## The surface energy and electron affinity of selected films that contain oxygen, as calculated

For 14 films that contain oxygen, we report the surface energy and electron affinity as obtained from calculations with r2SCAN, run in VASP.

| crystal | crystal structure | film | surface energy (J/m²) | electron affinity (eV) |
|---|---|---|---|---|
| HfVO4(010) | Cmmm | 6.6 Å | 0.787 | 5.2 |
| TaVO5(010) | P2_1/m | 7.5 Å | 0.648 | 5.0 |
| CdO(001) | P4_2/mnm | 5.4 Å | 1.102 | 4.9 |
| Ge2N2O(110) | Cmc2_1 | 19.7 Å | 1.508 | 4.2 |
| LiNbO3(11-20) | R3c | 7.7 Å | 1.317 | 4.2 |
| TiWO5(100) | Pmn2_1 | 3.8 Å | 0.562 | 4.1 |
| ZnWO4(010) | P2/c | 11.4 Å | 0.487 | 4.1 |
| MoPbO4(001) | I4_1/a | 6.0 Å | 0.291 | 3.9 |
| ScGaCu2O4(11-20) | P-3m1 | 6.2 Å | 1.045 | 3.2 |
| SiO2(101) | P4_12_12 | 8.2 Å | 1.214 | 2.8 |
| Ca4P2O(100) | I4/mmm | 11.3 Å | 1.020 | 2.5 |
| BaMgC2O6(11-20) | R-3m | 10.1 Å | 0.909 | 2.4 |
| HfO2(001) | P4_2/mnm | 6.4 Å | 1.847 | 1.9 |
| Y2O3(0001) | P-3m1 | 11.6 Å | 0.897 | 1.8 |

There is no evident connection between the surface energy and the electron affinity of the crystals listed here. The electron affinity ranges from 1.8 eV for Y2O3(0001) up to 5.2 eV for HfVO4(010).